In this example we computed the defect formation energy, maximum shift of a host atom and outward shift of the neighbours of 9 point defects in crystals that contain aluminium. Every calculation used MACE-MPA-0 and was run in MACE 0.3.16.

```json
[
  {"crystal": "ScAl3O6", "crystal structure": "Cm", "defect": "Al vacancy (site 2 of 3), cell of 29 atoms", "defect formation energy (eV)": 10.9, "max. shift of a host atom (Å)": 0.394, "mean outward shift of neighbours (Å)": 0.179},
  {"crystal": "Al6GaBP8", "crystal structure": "F-43m", "defect": "Al-on-P antisite (next to 1 B), cell of 32 atoms", "defect formation energy (eV)": 2.0, "max. shift of a host atom (Å)": 0.248, "mean outward shift of neighbours (Å)": 0.246},
  {"crystal": "Zr2AlC", "crystal structure": "P6_3/mmc", "defect": "Zr-on-Al antisite, cell of 32 atoms", "defect formation energy (eV)": 0.7, "max. shift of a host atom (Å)": 0.165, "mean outward shift of neighbours (Å)": 0.013},
  {"crystal": "Sc4AlN5", "crystal structure": "R-3m", "defect": "N vacancy (site 3 of 3), cell of 39 atoms", "defect formation energy (eV)": 3.4, "max. shift of a host atom (Å)": 0.093, "mean outward shift of neighbours (Å)": 0.090},
  {"crystal": "AlGa4AsP4", "crystal structure": "Cm", "defect": "As-on-P antisite (site 1 of 4), cell of 30 atoms", "defect formation energy (eV)": 0.2, "max. shift of a host atom (Å)": 0.073, "mean outward shift of neighbours (Å)": 0.067},
  {"crystal": "Al3GaAs2P2", "crystal structure": "Pm", "defect": "P-on-Al antisite (site 3 of 3), cell of 32 atoms", "defect formation energy (eV)": 2.1, "max. shift of a host atom (Å)": 0.071, "mean outward shift of neighbours (Å)": -0.067},
  {"crystal": "AlGaCu2O4", "crystal structure": "P-3m1", "defect": "Cu vacancy, −1.2% biaxial strain in the (0001) plane, cell of 31 atoms", "defect formation energy (eV)": 0.7, "max. shift of a host atom (Å)": 0.045, "mean outward shift of neighbours (Å)": 0.033},
  {"crystal": "Ti3Mn8Al", "crystal structure": "P3m1", "defect": "Mn vacancy (site 1 of 4), cell of 35 atoms", "defect formation energy (eV)": 2.7, "max. shift of a host atom (Å)": 0.044, "mean outward shift of neighbours (Å)": -0.028},
  {"crystal": "Li2AlAg", "crystal structure": "F-43m", "defect": "Al-on-Li antisite (next to 4 Al and 4 Li), cell of 32 atoms", "defect formation energy (eV)": 0.2, "max. shift of a host atom (Å)": 0.020, "mean outward shift of neighbours (Å)": 0.004}
]
```

Looking down the outward shift of the neighbours column, we found the largest value for the Al-on-P antisite in Al6GaBP8 (0.246 Å) and the smallest for the P-on-Al antisite in Al3GaAs2P2 (-0.067 Å). As a rule, a larger maximum shift of a host atom went along with a larger outward shift of the neighbours in this table. The rule was a tendency, and it had exceptions. The trend did not hold for every pair. The Zr-on-Al antisite in Zr2AlC had the larger maximum shift of a host atom (0.165 Å against 0.073 Å), yet its outward shift of the neighbours (0.013 Å) was smaller than that of the As-on-P antisite in AlGa4AsP4 (0.067 Å).